Selenium-doped crystals: calculated gap between filled and empty levels, substitution energy and change in volume per atom

For each of 10 selenium-doped crystals, we calculated the gap between filled and empty levels, substitution energy and change in volume per atom with LDA, using CP2K 2026.2.

```
crystal     crystal structure                      defect  gap between filled and empty levels (eV)  substitution energy (eV)  change in volume (%)
AlIn3BiAs3               Amm2  Se-doped, cell of 32 atoms                                     0.000                      −1.3                  −1.2
HgS               zinc blende  Se-doped, cell of 32 atoms                                     0.000                       0.2                   0.8
InSbTe2S                  R3m  Se-doped, cell of 35 atoms                                     0.000                      −0.1                  −1.0
Na4HgP2                  R-3m  Se-doped, cell of 28 atoms                                     0.000                      −0.8                  −0.4
ZnHgS2                     Cm  Se-doped, cell of 36 atoms                                     0.382                       0.3                   0.8
CdSiP2                  I-42d  Se-doped, cell of 32 atoms                                     0.505                       2.8                   2.2
CdZnS2                   P3m1  Se-doped, cell of 36 atoms                                     1.188                       0.3                   0.8
GaP               zinc blende  Se-doped, cell of 32 atoms                                     0.000                       0.9                   1.1
GeO2                 P4_2/mnm  Se-doped, cell of 48 atoms                                     1.945                       4.8                   1.7
Bi2Sb4Te9                 P-1  Se-doped, cell of 30 atoms                                     0.057                      −0.1                  −1.0
```

Sorting the table by change in volume per atom shows the substitution energy mostly increasing along with it. The trend has exceptions. Se-doped Na4HgP2 has a larger change in volume per atom than Se-doped InSbTe2S (−0.4 % against −1.0 %), yet its substitution energy, −0.8 eV, is lower than that of Se-doped InSbTe2S, −0.1 eV. The substitution energy ranges from −1.3 eV for Se-doped AlIn3BiAs3 to 4.8 eV for Se-doped GeO2. The defects are neutral, and their energies are for atoms exchanged with the pure elements.